# Calculated values of maximum atomic spin moment and maximum gap near the Fermi level for point defects in crystals that contain magnesium

The following table gives calculated values of the maximum atomic spin moment and maximum gap near the Fermi level for 11 point defects in crystals that contain magnesium. All calculations were carried out with PBE in CP2K. The atomic positions and cells had been relaxed with PBEsol before the present calculations were made.

| crystal | crystal structure | defect | max. spin moment of an atom (μB) | max. gap near the Fermi level (eV) |
|---|---|---|---|---|
| MgZnCd2O4 | Pm | Cd vacancy (site 2 of 2), cell of 31 atoms | 0.36 | 0.741 |
| MgMn2O4 | Fddd | Sn-doped, cell of 28 atoms | 4.63 | 0.273 |
| MgGeN2 | R-3m | middle pair of C dopants, cell of 28 atoms | 0.00 | 1.773 |
| MgO | rock salt | N-doped, cell of 32 atoms | 0.76 | 3.931 |
| Mg3Mn2O5 | C2/m | Mn-on-Mg antisite (site 2 of 2), cell of 30 atoms | 4.83 | 0.232 |
| MgZn3O4 | Pm | Ni-doped, cell of 32 atoms | 1.62 | 0.297 |
| LiMgVO4 | Cmcm | Pt-doped, cell of 28 atoms | 0.30 | 1.407 |
| Mg2SiO4 | spinel | Ga-doped, cell of 28 atoms | 0.17 | 4.467 |
| Mg2Ti3O8 | P6_3mc | Mg vacancy (6-fold site), cell of 25 atoms | 0.23 | 2.365 |
| MgCdSn2O6 | R3 | 25% Al | 0.15 | 1.919 |
| MgZnSi2N4 | P2_1 | N vacancy (site 4 of 4), cell of 31 atoms | 0.35 | 1.851 |

The maximum gap near the Fermi level and the maximum atomic spin moment largely ran against each other: a larger maximum gap near the Fermi level usually came with a smaller maximum atomic spin moment. This did not hold for N-doped MgO and MgGeN2 (middle pair of C dopants). The maximum gap near the Fermi level of N-doped MgO was larger (3.931 eV against 1.773 eV), while its maximum atomic spin moment was larger (0.76 μB against 0.00 μB). Among the crystals of the table, the Mn-on-Mg antisite in Mg3Mn2O5 had the largest maximum atomic spin moment, at 4.83 μB, and MgGeN2 (middle pair of C dopants) the smallest, at 0.00 μB.